**Point defects in crystals that contain zirconium: change in volume per atom, density of states near the Fermi level and distance to the site's neighbours**

CP2K calculations with PBE give the change in volume per atom, density of states near the Fermi level and distance to the site's neighbours listed here for 14 point defects in crystals that contain zirconium.

| crystal | crystal structure | defect | change in volume (%) | DOS within 0.4 eV of the Fermi level (states/eV per atom) | mean distance to neighbours (Å) |
|---|---|---|---|---|---|
| Zr2SeC | R-3m | Pb-doped, cell of 28 atoms | 2.533 | 0.3 | 2.56 |
| ZrHfAl4C5 | R3m | 20% N | −2.268 | 0.1 | 2.06 |
| Zr7HfN8 | I4/mmm | 14.3% Sn | 3.115 | 0.3 | 2.34 |
| Zr2Hf3C5 | R-3m | 6.67% N | −0.439 | 0.2 | 2.35 |
| Zr2N | P4_2/mnm | Sn-doped, cell of 24 atoms | 0.910 | 0.5 | 2.56 |
| ZrNb2C3 | P-3m1 | 16.7% O | 0.453 | 0.3 | 2.41 |
| ZrTi2NbSi4 | Pm | 6.25% Ge | 0.535 | 0.5 | 2.67 |
| ZrWS4 | Pc | 12.5% Sb | 6.902 | 0.5 | 3.06 |
| Zr10AlGaSn6 | P-31m | 5% Hf | −0.152 | 0.6 | 3.06 |
| ZrTa2C3 | C2/m | 25% W | −1.293 | 0.3 | 2.25 |
| Zr | Cmcm | 6.25% Ca, −1.5% biaxial strain in the (10-10) plane | 0.998 | 1.1 | 3.25 |
| Zr3Ag | P4/mmm | 16.7% Sc, −1% biaxial strain in the (001) plane | 0.607 | 1.4 | 3.12 |
| ZrN | Immm | 25% Hf, +3% biaxial strain in the (110) plane | −0.725 | 0.3 | 2.30 |
| ZrTiN2 | R-3m | 25% Hf | −0.672 | 0.4 | 2.22 |

Of all crystals here, ZrWS4 with 12.5% Sb has the largest change in volume per atom and ZrHfAl4C5 with 20% N the smallest. Where the distance to the site's neighbours is larger, the change in volume per atom is usually larger too. The trend fails for Zr10AlGaSn6 with 5% Hf against Zr7HfN8 with 14.3% Sn. Distance to the site's neighbours: 3.06 Å and 2.34 Å. Change in volume per atom: −0.152 % and 3.115 %. So Zr10AlGaSn6 with 5% Hf has the larger distance to the site's neighbours, yet its change in volume per atom is smaller. Zr7HfN8 with 14.3% Sn and ZrN with 25% Hf match in distance to the site's neighbours (2.34 Å against 2.30 Å) but not in change in volume per atom (3.115 % against −0.725 %).